# Computed volume per atom and longitudinal speed of sound of selected crystals of space group Cm

For 13 crystals of space group Cm, the volume per atom and longitudinal speed of sound were calculated with UPET at the PET-OMAD-S level. The results are given in the table.

<table>
<tr><th>crystal</th><th>volume per atom (Å³)</th><th>longitudinal speed of sound (km/s)</th></tr>
<tr><td>Al3GaB2N6</td><td>9.8</td><td>9.0</td></tr>
<tr><td>Mg3ZnO4</td><td>11.9</td><td>7.1</td></tr>
<tr><td>Y2ScAlGaIn3N8</td><td>11.9</td><td>6.7</td></tr>
<tr><td>AlGa2In3N6</td><td>13.2</td><td>6.4</td></tr>
<tr><td>YAl2In3N6</td><td>14.0</td><td>6.2</td></tr>
<tr><td>YGaN2</td><td>14.1</td><td>6.0</td></tr>
<tr><td>TaNbP2</td><td>15.5</td><td>6.0</td></tr>
<tr><td>Zr3HfSi8</td><td>16.2</td><td>6.6</td></tr>
<tr><td>Cu2SnS3</td><td>19.6</td><td>4.4</td></tr>
<tr><td>MgZn3Se4</td><td>23.3</td><td>4.2</td></tr>
<tr><td>CsRb3Pd2C4</td><td>26.4</td><td>3.5</td></tr>
<tr><td>Al2In4Sb2AsP3</td><td>26.6</td><td>4.4</td></tr>
<tr><td>AlGaIn2SbAs3</td><td>27.0</td><td>4.2</td></tr>
</table>

Among the crystals listed, the volume per atom is largest for AlGaIn2SbAs3, at 27.0 Å³, and smallest for Al3GaB2N6, at 9.8 Å³. A larger volume per atom is, in most cases, accompanied by a lower longitudinal speed of sound. A departure from this tendency is seen for Zr3HfSi8 and YAl2In3N6. Although the volume per atom of Zr3HfSi8 (16.2 Å³) is larger than that of YAl2In3N6 (14.0 Å³), its longitudinal speed of sound is higher, at 6.6 km/s against 6.2 km/s. The mean volume per atom is 12.6 Å³ for the 5 crystals that contain nitrogen and 20.8 Å³ for those that do not.